MACE calculations with MACE-MPA-0 gave the formation energy, mean nearest-neighbour distance and density of the 9 crystals of space group P-3m1 that contain sodium in the table. Mean atomic masses come from the chemical formulas, not from the calculations.

\begin{tabular}{lrrrr}
\hline
crystal & formation energy (eV/atom) & mean atomic mass (u) & mean nearest-neighbour distance (Å) & density (g/cm³) \\
\hline
RbNa2 & 0.0482 & 44 & 3.927 & 1.374 \\
RbNa5 & 0.0314 & 33 & 3.632 & 1.227 \\
NaAu3O2 & -0.3149 & 108 & 2.312 & 7.936 \\
Ba2NaLiPd2H6 & -0.4586 & 44 & 2.046 & 4.671 \\
Na3Bi2PS6 & -0.5957 & 59 & 2.792 & 4.328 \\
NaCu4O4 & -0.6589 & 38 & 1.975 & 5.039 \\
BaNa2S2 & -1.4753 & 49 & 2.915 & 2.965 \\
Na3I2Br & -1.4944 & 67 & 3.167 & 3.436 \\
Na3TaNb2O9 & -2.6377 & 39 & 2.160 & 5.015 \\
\hline
\end{tabular}

- RbNa2 has the largest mean nearest-neighbour distance in the table (3.927 Å), and NaCu4O4 has the smallest mean nearest-neighbour distance (1.975 Å).
- Sorting by mean nearest-neighbour distance roughly reverses the order by density, with lower densities mostly among crystals of larger mean nearest-neighbour distance.
- An exception: NaAu3O2 has a larger mean nearest-neighbour distance than Ba2NaLiPd2H6 (2.312 Å against 2.046 Å), yet its density is higher (7.936 g/cm³ against 4.671 g/cm³).